# Calculated degree of spin polarisation near the Fermi level and maximum atomic spin moment for crystals that contain platinum

The values of degree of spin polarisation near the Fermi level and maximum atomic spin moment below were calculated, not measured. They cover 16 crystals that contain platinum and were obtained with PBEsol in Quantum ESPRESSO.

```json
[
  {"crystal": "AlCo2Pt", "structure": "Pmmm", "degree of spin polarisation (%)": 66.3, "max. spin moment of an atom (μB)": 1.240},
  {"crystal": "Mn2Pd5Pt", "structure": "P4/mmm", "degree of spin polarisation (%)": 1.8, "max. spin moment of an atom (μB)": 3.826},
  {"crystal": "Co5Ni4Pt", "structure": "P3m1", "degree of spin polarisation (%)": 68.5, "max. spin moment of an atom (μB)": 1.857},
  {"crystal": "Fe6NiPt", "structure": "P-6m2", "degree of spin polarisation (%)": 53.4, "max. spin moment of an atom (μB)": 1.388},
  {"crystal": "SrMnPt", "structure": "Imma", "degree of spin polarisation (%)": 48.9, "max. spin moment of an atom (μB)": 3.520},
  {"crystal": "MnFe6PdPt2", "structure": "P4mm", "degree of spin polarisation (%)": 13.3, "max. spin moment of an atom (μB)": 2.931},
  {"crystal": "Fe4Ni3Pt", "structure": "I4/mmm", "degree of spin polarisation (%)": 40.1, "max. spin moment of an atom (μB)": 2.698},
  {"crystal": "Fe3PtB4", "structure": "Imm2", "degree of spin polarisation (%)": 63.6, "max. spin moment of an atom (μB)": 1.242},
  {"crystal": "SrFePt", "structure": "Imma", "degree of spin polarisation (%)": 55.3, "max. spin moment of an atom (μB)": 2.677},
  {"crystal": "AlCo4Ni2Pt", "structure": "R-3m", "degree of spin polarisation (%)": 70.7, "max. spin moment of an atom (μB)": 1.498},
  {"crystal": "HfCo2Pt2", "structure": "I4/mmm", "degree of spin polarisation (%)": 48.2, "max. spin moment of an atom (μB)": 1.646},
  {"crystal": "Fe3Pt", "structure": "R-3m", "degree of spin polarisation (%)": 58.5, "max. spin moment of an atom (μB)": 2.765},
  {"crystal": "MnFePt6", "structure": "Fm-3m", "degree of spin polarisation (%)": 1.8, "max. spin moment of an atom (μB)": 3.710},
  {"crystal": "Co2NiPt", "structure": "C2/m", "degree of spin polarisation (%)": 67.3, "max. spin moment of an atom (μB)": 1.837},
  {"crystal": "FeNi2Pt", "structure": "Cmmm", "degree of spin polarisation (%)": 60.4, "max. spin moment of an atom (μB)": 2.946},
  {"crystal": "MnPt3", "structure": "Cu3Au type", "degree of spin polarisation (%)": 28.9, "max. spin moment of an atom (μB)": 3.706}
]
```

Of all entries, Mn2Pd5Pt has the largest maximum atomic spin moment (3.826 μB). AlCo2Pt has the smallest (1.240 μB). Sorting by the degree of spin polarisation near the Fermi level roughly sorts the crystals by the maximum atomic spin moment in reverse. FeNi2Pt and HfCo2Pt2 go against the tendency. The degree of spin polarisation near the Fermi level is higher for FeNi2Pt, at 60.4 % against 48.2 %. Its maximum atomic spin moment is still larger, at 2.946 μB against 1.646 μB. A further exception is Co5Ni4Pt compared with Fe6NiPt. The degree of spin polarisation near the Fermi level of Co5Ni4Pt is higher: 68.5 % versus 53.4 %. Its maximum atomic spin moment is still larger: 1.857 μB versus 1.388 μB. Averaged over the 5 crystals that contain manganese, the maximum atomic spin moment is 3.539 μB. The remaining crystals give 1.981 μB.